This table covers 18 crystals that contain zirconium. Their density of states near the Fermi level and Fermi velocity were calculated with LDA (VWN) using FLEUR. Relaxed structures served as input, obtained beforehand with PBEsol. Unlike the other columns, the mean atomic mass requires no calculation beyond the formula.

```
crystal             DOS within 0.2 eV of the Fermi level (states/eV per atom)  mean atomic mass (u)  mean Fermi velocity (×10⁵ m/s)
ScZr3 (Cu3Au type)                                                       1.47                 79.66                           3.582
Zr3Hf (Cu3Au type)                                                       1.41                113.04                           4.658
ZrCu (CsCl type)                                                         1.34                 77.39                           3.098
Zr3Hf (P-6m2)                                                            1.00                113.04                           3.033
LuZrHf2 (Pmm2)                                                           0.78                155.79                           2.843
Zr2Ag (I4/mmm)                                                           0.64                 96.77                           4.146
ZrWC (P3m1)                                                              0.59                 95.69                           2.132
ZrVSiC (P4/mmm)                                                          0.58                 45.57                           3.159
ZrNbSi2 (Pmmm)                                                           0.57                 60.08                           5.131
ZrAu2 (I4/mmm)                                                           0.55                161.72                           2.524
ZrAlSiC (P4/mmm)                                                         0.53                 39.58                           5.601
ZrTaN2 (P-3m1)                                                           0.41                 75.05                           4.926
ZrTaN2 (P-6m2)                                                           0.36                 75.05                           4.603
Zr2CO (P4/mmm)                                                           0.36                 52.61                           7.503
ZrWN (P3m1)                                                              0.31                 96.36                           6.278
Zr2CO (R-3m)                                                             0.30                 52.61                           6.843
ZrHfCN (P4/mmm)                                                          0.24                 73.93                           8.429
ZrC (rock salt)                                                          0.15                 51.62                           5.572
```

A higher density of states near the Fermi level goes, on the whole, with a lower Fermi velocity. Zr3Hf (Cu3Au type) runs against this tendency: its density of states near the Fermi level of 1.41 states/eV per atom is higher than that of ZrAu2 (0.55 states/eV per atom), yet its Fermi velocity, 4.658 ×10⁵ m/s, is higher than the 2.524 ×10⁵ m/s of ZrAu2. A further exception is ScZr3: its density of states near the Fermi level of 1.47 states/eV per atom is higher than the 0.59 states/eV per atom of ZrWC, yet its Fermi velocity of 3.582 ×10⁵ m/s is higher than that of ZrWC (2.132 ×10⁵ m/s). Split by whether they contain carbon, the crystals give mean densities of states near the Fermi level of 0.39 states/eV per atom for the 7 that do and 0.80 states/eV per atom for the others.